**Defect formation energy and maximum shift of a host atom of point defects in crystals that contain nitrogen**

Below are 16 point defects in crystals that contain nitrogen. For each, the table gives defect formation energy and maximum shift of a host atom as calculated with PET-OMat-S in UPET.

| crystal | crystal structure | defect | defect formation energy (eV) | max. shift of a host atom (Å) |
|---|---|---|---|---|
| Zr2Ti3N5 | R-3m | Ti vacancy (site 1 of 2), cell of 39 atoms | 3.4 | 0.099 |
| ZrTi2N3 | P-3m1 | Ti vacancy, cell of 23 atoms | 3.4 | 0.101 |
| GaIn5N6 | P3m1 | In interstitial, cell of 37 atoms | 3.8 | 1.536 |
| Al2GaN3 | Cmc2_1 | N-on-Ga antisite, cell of 24 atoms | 7.0 | 0.267 |
| SrMg2N2 | P-3m1 | Sr interstitial, cell of 31 atoms | 6.7 | 0.352 |
| Hf2Ti4C3N3 | Cm | C vacancy (site 3 of 3), cell of 23 atoms | 1.2 | 0.107 |
| WN | wurtzite | B interstitial, cell of 37 atoms | 0.3 | 1.167 |
| HfMoN2 | P-6m2 | Mo-on-Hf antisite, cell of 32 atoms | 2.8 | 0.167 |
| Al2Ga3InP3N3 | P31m | P vacancy (next to 1 Al and 3 Ga), cell of 35 atoms | 1.1 | 0.443 |
| CrW2MoN4 | P-3m1 | W vacancy, cell of 31 atoms | 0.4 | 0.228 |
| YSc2InN4 | I-4m2 | Sc vacancy (site 1 of 2), −0.75% biaxial strain in the (001) plane, cell of 39 atoms | 8.1 | 0.234 |
| Ge2SiN4 | Cc | Ge vacancy (site 2 of 2), cell of 27 atoms | 7.7 | 0.222 |
| Y3AlGaN5 | Cm | Y vacancy (site 3 of 3), cell of 29 atoms | 7.4 | 0.247 |
| ZnGeN2 | P3m1 | Zn vacancy, cell of 35 atoms | 3.8 | 0.123 |
| Hf5CN4 | R-3m | Hf vacancy (site 2 of 3), cell of 29 atoms | 2.0 | 0.083 |
| Al2GaInN4 | I-4 | Ga-on-In antisite, cell of 32 atoms | −1.1 | 0.138 |

The highest defect formation energy is that of the Sc vacancy in YSc2InN4, at 8.1 eV. The lowest defect formation energy is that of the Ga-on-In antisite in Al2GaInN4, at −1.1 eV. Sorting by maximum shift of a host atom does not put the defect formation energy in any clear order. All defects are neutral. Energies refer to exchange of atoms with the pure elements.